**Values of minimum direct gap and mean nearest-neighbour distance for a set of crystals that contain zirconium**

For 12 crystals that contain zirconium, I calculated the minimum direct gap and mean nearest-neighbour distance with r2SCAN in VASP 6.6.1, and the results are in the table below. Calculations of this kind don't show whether all of these crystals can actually be made, and some of them exist only on paper.

```
crystal            structure  minimum direct gap (eV)  mean nearest-neighbour distance (Å)
ZrSi2O6                 C222                    5.822                               1.6528
SrCaZrSnO6             F-43m                    4.722                               2.2043
ZrHfO4                P4/nbm                    4.415                               2.0798
Ba2SrZr3O9            P4/mmm                    4.027                               2.2593
Zr2HfPb3O9              P3m1                    3.529                               2.1121
Ba3ZrSn2O9              Cmmm                    3.186                               2.2389
Zr3Si3N8                  R3                    2.857                               1.8023
ZrSiGe2O8               Cmmm                    2.820                               1.8647
ZrGeO3                  P4mm                    2.522                               2.0518
MgZrN2                  R-3m                    2.480                               2.2384
ZrGeO3      cubic perovskite                    2.098                               2.2244
ZrTiSn2O6               Pmm2                    1.814                               1.9970
```

Of all the crystals here, Ba2SrZr3O9 has the largest mean nearest-neighbour distance (2.2593 Å) and ZrSi2O6 the smallest (1.6528 Å). For these crystals, the mean nearest-neighbour distance does not follow the minimum direct gap in any obvious way.